Using PBE in CP2K, we obtained the minimum optical phonon frequency, Debye temperature and bulk modulus of 10 crystals that contain tin. The table shows them. Unlike the other columns, the mean atomic mass needs no calculation. The formula gives it.

| crystal | structure | min. optical phonon at Γ (cm⁻¹) | elastic Debye temperature (K) | bulk modulus (GPa) | mean atomic mass (u) |
|---|---|---|---|---|---|
| GeSnSeS | P4/mmm | −164.5 | 290.7 | 54.7 | 75.59 |
| Cs2Sn4Br5Cl5 | Cm | 26.8 | 114.2 | 7.0 | 82.34 |
| SiSn2Pb | R3m | 35.3 | 191.8 | 37.7 | 118.18 |
| KSn2AsBr2 | P-6m2 | 43.0 | 175.0 | 27.3 | 85.21 |
| GeSn2C | P3m1 | 51.0 | 284.0 | 62.2 | 80.52 |
| HfSi2SnO8 | Immm | 66.7 | 664.8 | 223.9 | 40.11 |
| CuAuSnBi | P3m1 | 67.8 | 171.7 | 73.2 | 147.05 |
| SiSn | Imm2 | 68.7 | 283.0 | 48.7 | 73.40 |
| MgCdSn2O6 | R3 | 110.3 | 429.2 | 123.7 | 47.01 |
| TiSi2SnO8 | Immm | 122.1 | 785.8 | 220.5 | 29.23 |

Mean atomic mass and Debye temperature mostly run in opposite directions. A higher mean atomic mass usually comes with a lower Debye temperature. An exception is SiSn2Pb. Its mean atomic mass of 118.18 u is higher than the 82.34 u of Cs2Sn4Br5Cl5. Its Debye temperature of 191.8 K is higher than the 114.2 K of Cs2Sn4Br5Cl5. The 3 crystals that contain oxygen have a mean Debye temperature of 626.6 K. The others have a mean of 215.8 K.

In the phonon table, a negative frequency represents an imaginary one. An imaginary frequency implies that the structure is unstable in this form.